We report the gap between filled and empty levels and maximum atomic spin moment of 8 point defects in crystals that contain oxygen. All values were computed with HLE16 in VASP 6.6.1. Structural relaxation preceded these calculations and used r2SCAN.

| crystal | crystal structure | defect | gap between filled and empty levels (eV) | max. spin moment of an atom (μB) |
|---|---|---|---|---|
| Ni2SiO4 | spinel | As-doped, cell of 56 atoms | 0.250 | 1.483 |
| SrMoO4 | I4_1/a | K-doped, cell of 48 atoms | 0.000 | 0.074 |
| Mg2SiO4 | spinel | Sb-doped, cell of 56 atoms | 1.578 | 0.297 |
| SrTa2O6 | P4/mmm | Ta vacancy, cell of 35 atoms | 1.317 | 0.347 |
| Zr3TiO8 | I-42m | Zr vacancy (8-fold site), cell of 23 atoms | 0.000 | 0.784 |
| Al4Bi2O9 | Pbam | Cd-doped, cell of 30 atoms | 0.000 | 0.194 |
| SiO2 | C2/c | H-doped, cell of 36 atoms | 3.447 | 0.380 |
| Y3TaO7 | Cmcm | Mo-doped, cell of 44 atoms | 0.463 | 1.012 |

At 1.483 μB, As-doped Ni2SiO4 shows the largest maximum atomic spin moment of the set. K-doped SrMoO4 shows the smallest, with 0.074 μB. Knowing the maximum atomic spin moment of a crystal here does not indicate its gap between filled and empty levels in any clear way.